The table below lists the density, volume per atom and formation energy of 19 crystals of space group P-3m1, calculated with rev-vdW-DF2 in VASP. Keep in mind that the mean atomic mass comes straight from the formula, not from the calculations.

| crystal | density (g/cm³) | volume per atom (Å³) | formation energy (eV/atom) | mean atomic mass (u) |
|---|---|---|---|---|
| CdPbTe2 | 6.6 | 36.28 | -0.23 | 143.7 |
| W2Te3Se | 9.5 | 24.18 | -0.15 | 138.2 |
| PdReTe4 | 8.8 | 25.26 | 0.04 | 133.8 |
| TaMoTe4 | 8.3 | 26.12 | -0.27 | 131.2 |
| Pt3Te2Se4 | 9.7 | 22.10 | -0.35 | 128.5 |
| Ga2GeBi2Te7 | 7.0 | 30.11 | -0.16 | 126.9 |
| WMoTe3Se | 8.5 | 24.16 | -0.24 | 123.6 |
| TaMoTe3Se | 8.2 | 24.80 | -0.35 | 123.1 |
| InGe2SbTe5 | 6.3 | 29.90 | -0.13 | 113.3 |
| HfPtSe2S2 | 7.4 | 22.20 | -1.04 | 99.3 |
| Ga4GeTe6S | 6.1 | 25.96 | -0.18 | 95.8 |
| Mo3Te2Se4 | 7.2 | 21.99 | -0.33 | 95.4 |
| TiTaSe4 | 7.0 | 21.62 | -0.97 | 90.8 |
| Zr2Se3S | 5.1 | 24.54 | -1.45 | 75.2 |
| NiPt3O8 | 9.4 | 11.32 | -0.65 | 64.3 |
| Sn2Sb2O5 | 6.4 | 16.06 | -1.04 | 62.3 |
| Zr2SeS3 | 4.3 | 23.15 | -1.62 | 59.6 |
| Sc2Ge2Se3S2 | 4.5 | 22.20 | -1.11 | 59.6 |
| NiO2 | 5.1 | 9.84 | -0.86 | 30.2 |

As a rule, the volume per atom and the mean atomic mass go up together here, though not in every case. InGe2SbTe5 and W2Te3Se go against this: InGe2SbTe5 has a volume per atom of 29.90 Å³ and W2Te3Se one of 24.18 Å³, but the mean atomic mass is 113.3 u for InGe2SbTe5 and 138.2 u for W2Te3Se, so that of InGe2SbTe5 is lower. Although the volume per atom is almost the same for TaMoTe3Se and Zr2Se3S, at 24.80 Å³ and 24.54 Å³, the mean atomic mass differs clearly: 123.1 u against 75.2 u.